# Crystals of space group Immm: calculated volume per atom, maximum zone-centre phonon frequency without LO shift and minimum optical phonon frequency

The volume per atom, maximum zone-centre phonon frequency without LO shift and minimum optical phonon frequency shown below for 6 crystals of space group Immm were calculated with PBE, with every run done in VASP 6.6.1.

```json
[
  {"crystal": "Al2BN3", "volume per atom (Å³)": 7.5, "max. phonon at Γ, no LO shift (cm⁻¹)": 788.76, "min. optical phonon at Γ (cm⁻¹)": -714.2},
  {"crystal": "Li2CuO2", "volume per atom (Å³)": 10.1, "max. phonon at Γ, no LO shift (cm⁻¹)": 598.23, "min. optical phonon at Γ (cm⁻¹)": 230.6},
  {"crystal": "Hf2TiO6", "volume per atom (Å³)": 10.4, "max. phonon at Γ, no LO shift (cm⁻¹)": 656.92, "min. optical phonon at Γ (cm⁻¹)": -192.6},
  {"crystal": "Ga2InN3", "volume per atom (Å³)": 10.9, "max. phonon at Γ, no LO shift (cm⁻¹)": 548.55, "min. optical phonon at Γ (cm⁻¹)": -207.1},
  {"crystal": "Mg3Sn2O5", "volume per atom (Å³)": 13.3, "max. phonon at Γ, no LO shift (cm⁻¹)": 553.60, "min. optical phonon at Γ (cm⁻¹)": -56.4},
  {"crystal": "GaIn2Te3", "volume per atom (Å³)": 29.5, "max. phonon at Γ, no LO shift (cm⁻¹)": 106.58, "min. optical phonon at Γ (cm⁻¹)": 32.8}
]
```

At the two ends of the volume per atom range stand GaIn2Te3, at the top with 29.5 Å³, and Al2BN3, at the bottom with 7.5 Å³. Crystals with a higher maximum zone-centre phonon frequency without LO shift tend to have a smaller volume per atom, though not without exceptions. The rule does not hold for every pair. Although Hf2TiO6 has the higher maximum zone-centre phonon frequency without LO shift (656.92 cm⁻¹, compared with 598.23 cm⁻¹ for Li2CuO2), its volume per atom of 10.4 Å³ is larger than the 10.1 Å³ of Li2CuO2. The phonon frequencies below include negative numbers. These are the usual way of writing imaginary frequencies, and their presence means that this form of the structure is not stable.